The workflow computed transverse speed of sound and shear modulus for 13 crystals of space group Cm. It used MACE-MPA-0 as the method and MACE 0.3.16 as the program. The results are collected in the following table.

```
crystal        transverse speed of sound (km/s)  shear modulus (GPa)
ZrTaNb2N4                                  3.82                  138
SiGe2C3                                    3.69                   65
La3AlO6                                    2.95                   53
Ti3NbO8                                    3.53                   49
Lu3AlO6                                    2.48                   49
Ga3InP4                                    3.05                   39
Al4B2As5P                                  2.99                   34
Al5CoNi                                    2.67                   31
Si2GeSnC                                   2.46                   28
Ga2In4As3P3                                2.37                   27
Zn3CdHg2Se3S3                              1.78                   18
MnZnSeS                                    2.03                   17
Tl3AsSe2S                                  0.71                    3
```

In this table, a higher transverse speed of sound tends to go with a higher shear modulus. The tendency has exceptions. Compare Al4B2As5P with Lu3AlO6. The transverse speed of sound is 2.99 km/s for Al4B2As5P and 2.48 km/s for Lu3AlO6, so it is higher for Al4B2As5P. The shear modulus is 34 GPa for Al4B2As5P and 49 GPa for Lu3AlO6, which is lower for Al4B2As5P. A further exception concerns Ga3InP4 and La3AlO6. Of the two, Ga3InP4 has the higher transverse speed of sound: 3.05 km/s compared with 2.95 km/s. Yet the shear modulus of Ga3InP4 is lower than that of La3AlO6: 39 GPa compared with 53 GPa. Of all crystals in the table, ZrTaNb2N4 has the highest transverse speed of sound, with 3.82 km/s. Tl3AsSe2S has the lowest, with 0.71 km/s.